Here we compare 11 crystals of space group I-4 by their band gap and formation energy. The values are not measured but calculated, with r2SCAN in GPAW. Note the difference in kind: the mean atomic mass comes from the formula, not from the calculations.

| crystal | mean atomic mass (u) | band gap (eV) | formation energy (eV/atom) |
|---|---|---|---|
| ZrHfSiGeO8 | 42 | 4.88 | -3.068 |
| ZrHfGe2O8 | 45 | 4.70 | -2.811 |
| Na2HgI4 | 108 | 2.70 | -1.101 |
| Ga4InP5 | 55 | 1.96 | -0.476 |
| Al2HgTe4 | 109 | 1.59 | -0.492 |
| Ga2HgTe4 | 121 | 1.17 | -0.389 |
| In2HgTe4 | 134 | 0.98 | -0.419 |
| Tl2HgTe4 | 160 | 0.20 | -0.182 |
| ZnAu2SnS4 | 88 | 0.00 | -0.338 |
| BeCuSn2As4 | 76 | 0.00 | -0.132 |
| Cu2GeSnP4 | 55 | 0.00 | -0.064 |

Crystals with a higher formation energy mostly have a smaller band gap. Compare Ga4InP5 with Al2HgTe4. The formation energy of Ga4InP5 is -0.476 eV/atom, that of Al2HgTe4 -0.492 eV/atom, and yet the band gap of Ga4InP5 (1.96 eV) is larger than that of Al2HgTe4 (1.59 eV). Of all the crystals listed, Cu2GeSnP4 has the highest formation energy (-0.064 eV/atom) and ZrHfSiGeO8 the lowest (-3.068 eV/atom).